Calculated Fermi velocity and maximum atomic spin moment of crystals of three elements

The table below lists the Fermi velocity and maximum atomic spin moment of 9 crystals of three elements. All values were calculated with LDA in CP2K. The geometries used here come from an earlier relaxation with PBEsol.

| crystal | structure | mean Fermi velocity (×10⁵ m/s) | max. spin moment of an atom (μB) |
|---|---|---|---|
| Mn2ZnAl | P4/mmm | 3.6 | 2.76 |
| CrNiAs2 | P-3m1 | 2.4 | 0.00 |
| FeCoNi | Imm2 | 2.6 | 2.65 |
| ScTiCu2 | P4/mmm | 2.3 | 0.36 |
| MnNiSb | half-Heusler | 8.1 | 3.90 |
| LaMnZn2 | P4/mmm | 3.8 | 3.60 |
| Fe2CoNi | P2/m | 2.8 | 2.68 |
| TiVFe2 | P4/mmm | 2.6 | 0.61 |
| NaVS2 | R3m | 0.9 | 2.14 |

The maximum atomic spin moment ranges from 0.00 μB for CrNiAs2 to 3.90 μB for MnNiSb. The Fermi velocity and the maximum atomic spin moment tend to increase together. The tendency does not hold for CrNiAs2 and NaVS2. Of the two, CrNiAs2 has the higher Fermi velocity, at 2.4 ×10⁵ m/s compared with 0.9 ×10⁵ m/s. Its maximum atomic spin moment, however, is smaller: 0.00 μB compared with 2.14 μB.